A table of formation energy, density, band gap and mean nearest-neighbour distance for crystals that contain cadmium

Using Quantum ESPRESSO 7.5 with PBEsol, we obtained the formation energy, density, band gap and mean nearest-neighbour distance of 10 crystals that contain cadmium, listed below. The band gaps here, from PBEsol, are likely smaller than measured values.

| crystal | structure | formation energy (eV/atom) | density (g/cm³) | band gap (eV) | mean nearest-neighbour distance (Å) |
|---|---|---|---|---|---|
| AlCdNi6C2 | P4/mmm | -0.151 | 8.0 | 0.000 | 2.0269 |
| Cd7Pd3 | Im-3m | -0.162 | 9.1 | 0.000 | 2.7285 |
| CdPbS2 | P3m1 | -0.444 | 5.5 | 1.075 | 2.5943 |
| Y2In3Cd3 | P-6m2 | -0.110 | 6.9 | 0.000 | 2.9809 |
| CdSnAs2 | I-42d | -0.087 | 5.7 | 0.000 | 2.6227 |
| MgCr4CdSe8 | F-43m | -0.593 | 5.4 | 0.432 | 2.5237 |
| MgCdS2 | I-42d | -1.025 | 3.5 | 2.080 | 2.4640 |
| BaCdFeH6 | F-43m | -0.214 | 5.5 | 1.504 | 1.8053 |
| TiCdPd2 | P4/mmm | -0.520 | 9.6 | 0.000 | 2.7046 |
| CdN2 | Pna2_1 | 0.662 | 6.5 | 0.700 | 1.6764 |

- The density hardly separates MgCr4CdSe8 (5.4 g/cm³) from BaCdFeH6 (5.5 g/cm³), whereas the band gap does (0.432 eV versus 1.504 eV).
- The density and the band gap broadly move in opposite directions: where the density is higher, the band gap is mostly smaller.
- An exception appears for CdPbS2 and MgCr4CdSe8, where CdPbS2 has the higher density (5.5 g/cm³ against 5.4 g/cm³) but a larger band gap (1.075 eV against 0.432 eV).